Computed values for crystals that contain thorium: volume per atom, Fermi velocity and density

This table gives 7 crystals that contain thorium and their volume per atom, Fermi velocity and density. All values come from r2SCAN calculations run in the unnamed plane-wave code.

| crystal | structure | volume per atom (Å³) | mean Fermi velocity (×10⁵ m/s) | density (g/cm³) |
|---|---|---|---|---|
| ThSi | P6_3/mmc | 33.9 | 3.296 | 6.38 |
| ThAl | Cmcm | 26.9 | 3.662 | 8.00 |
| ThZn2 | P6/mmm | 21.5 | 3.472 | 9.36 |
| ThSb | CsCl type | 28.9 | 4.312 | 10.18 |
| ThAg2 | P6/mmm | 22.9 | 4.557 | 10.84 |
| ThCo2 | P6/mmm | 17.6 | 1.461 | 11.02 |
| ThRh3 | Cu3Au type | 17.3 | 4.617 | 13.00 |

The volume per atom ranges from 17.3 Å³ for ThRh3 to 33.9 Å³ for ThSi. Crystals with a larger volume per atom mostly have a lower density. ThSb goes against this tendency when set beside ThAl. Its volume per atom is larger (28.9 Å³ against 26.9 Å³). Its density is higher (10.18 g/cm³ against 8.00 g/cm³). The density of a crystal equals its mean atomic mass over its volume per atom. If the mass is given in u and the volume in Å³, multiplying by 1.6605 yields g/cm³.